## Crystals of space group P2_1/c that contain oxygen: band gap and formation energy

For 9 crystals of space group P2_1/c that contain oxygen, the band gap and formation energy given here were calculated with PBE, using Quantum ESPRESSO. The mean atomic mass is not a result of the calculations but follows directly from the formula.

\begin{tabular}{lrrr}
\hline
crystal & band gap (eV) & mean atomic mass (u) & formation energy (eV/atom) \\
\hline
Sr2ZrHfO6 & 3.87 & 54 & -3.344 \\
TaPO & 0.00 & 76 & -1.381 \\
HfSiO4 & 3.17 & 45 & -2.931 \\
TaRuO4 & 0.00 & 58 & -1.775 \\
TaAsO & 0.00 & 91 & -1.229 \\
Y2MgZrO6 & 3.87 & 39 & -3.329 \\
HfSnO4 & 2.37 & 60 & -2.487 \\
ZrHfO4 & 3.72 & 56 & -3.415 \\
HfGeO4 & 2.41 & 53 & -2.487 \\
\hline
\end{tabular}

Moving one element down its group gives the series HfSiO4 3.17 eV, HfGeO4 2.41 eV, HfSnO4 2.37 eV, and along it the band gap drops with each step. As a rule, though with some exceptions, the crystals with the larger band gaps have the lower formation energies. Not every pair follows the pattern. For Y2MgZrO6 and ZrHfO4, the band gaps are 3.87 eV and 3.72 eV, so Y2MgZrO6 has the larger band gap, yet the formation energies are -3.329 eV/atom and -3.415 eV/atom, and the formation energy of Y2MgZrO6 is the higher one. The 3 crystals that contain tantalum have a mean band gap of 0.00 eV, and the others one of 3.24 eV.